Distance to the site's neighbours and change in volume per atom of point defects in crystals that contain boron

Below are 9 point defects in crystals that contain boron. For each one the distance to the site's neighbours and change in volume per atom were calculated with PET-OMAD-S, using UPET.

| crystal | crystal structure | defect | mean distance to neighbours (Å) | change in volume (%) |
|---|---|---|---|---|
| B3Sb2As | P3m1 | 25% C | 2.011 | −10.44 |
| AlB4Sb5 | R3m | P-doped, cell of 30 atoms | 2.021 | −2.98 |
| MgHfB4 | Pmmm | 25% Ti | 2.451 | −1.81 |
| Ga2InBP4 | Pmm2 | 12.5% Zn | 2.299 | −0.37 |
| Al5B2P7 | Imm2 | Hg-doped, cell of 28 atoms | 2.478 | 0.71 |
| CrB4 | Immm | 16.7% V | 2.166 | 1.02 |
| Ni2B | I4/mcm | O-doped, cell of 24 atoms | 2.201 | 1.71 |
| ZnIr2B2 | I4/mmm | Au-doped, cell of 25 atoms | 2.782 | 2.44 |
| NaCaBO3 | C2/c | 16.7% Cl | 1.938 | 20.53 |

Au-doped ZnIr2B2 has the largest distance to the site's neighbours in the table, 2.782 Å. The smallest distance to the site's neighbours belongs to NaCaBO3 with 16.7% Cl, with 1.938 Å. Compare the distance to the site's neighbours with the change in volume per atom. No clear pattern appears.